### Calculated minimum direct gap and effective electron mass of crystals of three elements

The table below lists the minimum direct gap and effective electron mass of 10 crystals of three elements, calculated with PW91 in VASP 6.6.1. The crystal structures used in these calculations had previously been relaxed with r2SCAN.

\begin{tabular}{lrrr}
\hline
crystal & structure & minimum direct gap (eV) & electron mass (mₑ) \\
\hline
ZrHf2O6 & P-3m1 & 3.7 & 1.0 \\
Hf2SnO6 & P-3m1 & 3.2 & 0.6 \\
Hf2TiO6 & P-3m1 & 1.9 & 2.0 \\
Ge3Sn9O16 & C222 & 1.6 & 0.3 \\
AgNbO3 & Fd-3m & 1.5 & 0.4 \\
AgPO3 & Fd-3m & 0.8 & 0.3 \\
BaCu2O2 & I4\_1/amd & 1.4 & 0.4 \\
LaScO3 & C2/m & 3.2 & 1.1 \\
VAgO3 & Fd-3m & 1.0 & 0.5 \\
TaAgO3 & Fd-3m & 1.6 & 0.4 \\
\hline
\end{tabular}

There is a general tendency for the effective electron mass to be larger in crystals with a larger minimum direct gap. The tendency does not hold for Ge3Sn9O16 and VAgO3: with 1.6 eV the minimum direct gap of Ge3Sn9O16 is larger than the 1.0 eV of VAgO3, while the effective electron mass of Ge3Sn9O16, 0.3 mₑ, is smaller than that of VAgO3, 0.5 mₑ. The tendency likewise fails for ZrHf2O6 relative to Hf2TiO6. With values of 3.7 eV and 1.9 eV, the minimum direct gap of ZrHf2O6 is larger, whereas its effective electron mass (1.0 mₑ) is smaller than that of Hf2TiO6 (2.0 mₑ).